## Table of density, transverse speed of sound and Poisson's ratio: crystals that contain antimony

The following table gives density, transverse speed of sound and Poisson's ratio for 14 crystals that contain antimony. These are calculated values, obtained with UPET 0.3.1 at the PET-OMat-S level.

```
crystal,structure,density (g/cm³),transverse speed of sound (km/s),Poisson's ratio
K3Zn2HgSb3,R32,4.403,1.8,0.2439
MnCoSb4,P2/m,8.038,2.5,0.2550
Al3GaSb3As,R3m,4.312,2.6,0.2555
Al6GaSb7,I-4m2,4.257,2.6,0.2567
Al2B3Sb5,R3m,5.076,2.7,0.2672
ScGeSbS4,Cmme,3.925,2.9,0.2688
TaSbO5,Pmc2_1,6.418,3.3,0.3256
AlGaSbN,Pmm2,5.084,2.2,0.3330
Ni7Sb,Fm-3m,9.344,2.7,0.3342
Mn2NiAgSb2,R3m,7.280,1.9,0.3626
MnPtSb,P-43m,9.954,1.6,0.3837
Zr3Nb3SnSb,R3,8.002,1.8,0.3888
InAu2PdSb,P3m1,10.931,1.0,0.4367
InNi2Sb,P4/mmm,9.008,1.1,0.4490
```

The data suggest that the density is generally higher for crystals with a higher Poisson's ratio. Compare ScGeSbS4 with MnCoSb4: Poisson's ratio 0.2688 against 0.2550, density 3.925 g/cm³ against 8.038 g/cm³. Here the higher Poisson's ratio comes with a lower density, contrary to the tendency. The 4 crystals that contain aluminium have a mean density of 4.682 g/cm³, against 7.730 g/cm³ for the remainder. The highest density belongs to InAu2PdSb (10.931 g/cm³) and the lowest to ScGeSbS4 (3.925 g/cm³).